Density of states near the Fermi level and Fermi velocity of crystals of space group R-3m

This table gives calculated density of states near the Fermi level and Fermi velocity of 8 crystals of space group R-3m. The calculations were done with PBE in FLEUR. Structure relaxation had been done beforehand with LDA. Mean atomic masses are taken from the formulas, not from the calculations.

<table>
<tr><th>crystal</th><th>DOS within 0.2 eV of the Fermi level (states/eV per atom)</th><th>mean atomic mass (u)</th><th>mean Fermi velocity (×10⁵ m/s)</th></tr>
<tr><td>ReW3</td><td>0.7</td><td>184.4</td><td>6.715</td></tr>
<tr><td>NiPt</td><td>1.4</td><td>126.9</td><td>3.402</td></tr>
<tr><td>NaTiS2</td><td>0.6</td><td>33.7</td><td>3.290</td></tr>
<tr><td>PtRh</td><td>1.6</td><td>149.0</td><td>4.467</td></tr>
<tr><td>AlNi</td><td>0.4</td><td>42.8</td><td>6.555</td></tr>
<tr><td>MnW3</td><td>0.8</td><td>151.6</td><td>4.711</td></tr>
<tr><td>ZnPd</td><td>0.4</td><td>85.9</td><td>8.150</td></tr>
<tr><td>NaSmS2</td><td>1.7</td><td>59.4</td><td>0.622</td></tr>
</table>

Most crystals with a higher density of states near the Fermi level have a lower Fermi velocity, with some exceptions. PtRh and NaTiS2 go against this. PtRh has the higher density of states near the Fermi level (1.6 states/eV per atom against 0.6 states/eV per atom), yet its Fermi velocity, 4.467 ×10⁵ m/s, is higher than that of NaTiS2, 3.290 ×10⁵ m/s.